# Lattice parameter a and density of states near the Fermi level of crystals of space group P-3m1 that contain tellurium from calculation

The following table reports calculated lattice parameter a and density of states near the Fermi level for 7 crystals of space group P-3m1 that contain tellurium, obtained with PBE in the unnamed plane-wave code.

```
crystal   a (Å)  DOS within 0.2 eV of the Fermi level (states/eV per atom)
Cd3TeS2    4.01                                                       0.19
CrNiTe2    4.02                                                       0.70
CoPtTe2    4.11                                                       0.76
NiPtTe2    4.18                                                       0.65
PdPtTe2    4.23                                                       0.52
Mn3CdTe4   4.24                                                       0.57
MnPtTe2    4.27                                                       0.59
```

With a lattice parameter a of 4.27 Å, MnPtTe2 stands at the upper end of the range, while Cd3TeS2, at 4.01 Å, marks the lower end. We find no evident connection between the density of states near the Fermi level and the lattice parameter a for this set of crystals. Separating the 4 crystals that contain platinum from the rest gives mean values of the lattice parameter a of 4.20 Å and 4.09 Å, respectively.